# Computed volume per atom and density of selected crystals of space group Pmm2

For 6 crystals of space group Pmm2, the volume per atom and density were calculated in GPAW 26.7.0 with PBE. The results are tabulated here.

```
crystal,volume per atom (Å³),density (g/cm³)
CoNiCuPd,12.405,9.624
BaHf2SnO6,14.839,7.934
ZrHfTi3W3Si8,15.748,7.839
Zn3BiP,22.774,6.359
Zn2Cd2GeSnO8,12.725,6.291
Na2Ag2BrCl3,23.547,3.949
```

Of all entries, Na2Ag2BrCl3 shows the largest volume per atom (23.547 Å³) and CoNiCuPd the smallest volume per atom (12.405 Å³). A larger volume per atom mostly goes with a lower density in this table. ZrHfTi3W3Si8 runs against this: its volume per atom is larger than that of Zn2Cd2GeSnO8 (15.748 Å³ against 12.725 Å³), yet its density is higher (7.839 g/cm³ against 6.291 g/cm³). The larger volume per atom of ZrHfTi3W3Si8 is outweighed by its heavier atoms, 74.34 u on average against 48.21 u for Zn2Cd2GeSnO8. That is why ZrHfTi3W3Si8 is denser.